Below are the calculated band gap, maximum atomic spin moment, density and volume per atom of 7 crystals of space group P6_3mc that contain oxygen. All values come from PBE calculations in VASP. The densities here are likely slightly too low, since PBE usually overestimates volumes slightly.

\begin{tabular}{lrrrr}
\hline
crystal & band gap (eV) & max. spin moment of an atom (μB) & density (g/cm³) & volume per atom (Å³) \\
\hline
LiFeO2 & 0.00 & 3.8 & 4.2 & 9.386 \\
Li2MnCr3O8 & 0.00 & 3.1 & 4.3 & 9.688 \\
Li2Fe3TeO8 & 0.00 & 3.7 & 4.8 & 10.844 \\
Li2NbNi3O8 & 0.00 & 0.7 & 4.9 & 10.008 \\
La4MnS6O & 1.18 & 4.2 & 5.1 & 22.396 \\
La4NiS6O & 0.67 & 1.2 & 5.2 & 21.908 \\
Li2MnMo3O8 & 0.44 & 4.3 & 5.3 & 10.873 \\
\hline
\end{tabular}

The density and the volume per atom tend to rise together: a higher density usually comes with a larger volume per atom. Li2MnMo3O8 and La4MnS6O run against this tendency. The density is 5.3 g/cm³ for Li2MnMo3O8 and 5.1 g/cm³ for La4MnS6O, but the volume per atom of Li2MnMo3O8, 10.873 Å³, is smaller than that of La4MnS6O, 22.396 Å³. For each crystal the density follows from the mean atomic mass in u divided by the volume per atom in Å³, multiplied by 1.6605 to give g/cm³. In this set, LiFeO2 has the lowest density, 4.2 g/cm³, and Li2MnMo3O8 the highest, 5.3 g/cm³.